Films that contain magnesium: computed electron affinity and minimum direct gap

For 8 films that contain magnesium, the electron affinity and minimum direct gap were calculated with LDA using VASP 6.6.1. The values are given below. Structural relaxation was done separately with r2SCAN, and the relaxed structures were used as input.

| crystal | crystal structure | film | electron affinity (eV) | minimum direct gap (eV) |
|---|---|---|---|---|
| BaMgC2O6(11-20) | R-3m | 7.5 Å | 2.969 | 3.732 |
| MgHgTe2(11-20) | R3m | 9.2 Å | 4.343 | 1.225 |
| MgZn2Te3(100) | Imm2 | 4.4 Å | 3.305 | 2.459 |
| Mg4Se3S(11-20) | P-6m2 | 6.7 Å | 3.571 | 2.153 |
| MgSiN2(11-20) | R-3m | 7.1 Å | 3.052 | 1.374 |
| MgBe2As2(11-20) | P-3m1 | 11.3 Å | 4.017 | 0.784 |
| Ba2MgSO6(110) | Fm-3m | 11.0 Å | 4.093 | 1.165 |
| MgZnO2(110) | P4/mmm | 17.0 Å | 3.492 | 2.729 |

Where a crystal has a larger minimum direct gap than another, its electron affinity is in most cases smaller. Exceptions exist, such as MgHgTe2(11-20) compared with MgBe2As2(11-20). The minimum direct gap of MgHgTe2(11-20) (1.225 eV) is larger than that of MgBe2As2(11-20) (0.784 eV), but its electron affinity (4.343 eV) is larger than 4.017 eV. A further exception is found for MgZnO2(110) and MgSiN2(11-20): MgZnO2(110) has the larger minimum direct gap of the two (2.729 eV against 1.374 eV), yet its electron affinity is larger (3.492 eV against 3.052 eV).